For this exercise we computed the change in volume per atom, distance to the site's neighbours and density of states near the Fermi level of 16 cobalt-doped crystals with PBEsol, using the unnamed plane-wave code, and collected the results in the following table.

```
crystal   crystal structure                                                                defect  change in volume (%)  mean distance to neighbours (Å)  DOS within 0.4 eV of the Fermi level (states/eV per atom)
NbN                 WC type                                            Co-doped, cell of 36 atoms                 -0.86                            2.287                                                       0.21
AlCu                   C2/m                                            Co-doped, cell of 30 atoms                 -0.66                            2.532                                                       0.23
PdPt2                I4/mmm                                            Co-doped, cell of 27 atoms                 -0.80                            2.718                                                       1.49
BaIn9Ir2             P6/mmm                                            Co-doped, cell of 24 atoms                 -1.35                            2.722                                                       0.29
In3Pd2                P-3m1                                            Co-doped, cell of 30 atoms                 -1.03                            2.811                                                       0.32
Al4Ni3Rh             P4/mmm                                            Co-doped, cell of 32 atoms                 -0.21                            2.459                                                       0.49
Hf2Mn                 Fd-3m                                            Co-doped, cell of 24 atoms                  0.09                            2.829                                                       0.91
In5CuSe8              F-43m                                            Co-doped, cell of 28 atoms                 -3.65                            2.430                                                       0.25
NiTe              NiAs type  Co-doped, +0.5% biaxial strain in the (0001) plane, cell of 32 atoms                 -0.16                            2.606                                                       0.64
VIr3             Cu3Au type                                            Co-doped, cell of 32 atoms                 -0.83                            2.643                                                       0.66
Mn2AlB2                Cmmm                                            Co-doped, cell of 25 atoms                  0.11                            2.131                                                       0.57
MnAl12                 Im-3                                            Co-doped, cell of 52 atoms                 -0.03                            2.661                                                       0.31
In2Pt          antifluorite                                            Co-doped, cell of 24 atoms                 -1.37                            2.654                                                       0.44
MnAlFeAu              F-43m                                            Co-doped, cell of 32 atoms                 -2.41                            2.447                                                       0.61
LaGa3Cu                I4mm                                            Co-doped, cell of 25 atoms                 -0.21                            2.351                                                       0.38
CrWSi4                 C2/m                                            Co-doped, cell of 36 atoms                  0.00                            2.535                                                       0.21
```

As for the change in volume per atom, the two ends of the range are marked by Co-doped Mn2AlB2 with 0.11 % and by Co-doped In5CuSe8 with -3.65 %. A plot of the change in volume per atom against the density of states near the Fermi level would show the points scattered without a clear trend. For the 4 crystals in the table that contain indium, the change in volume per atom averages -1.85 %. The other crystals have a mean change in volume per atom of -0.50 %.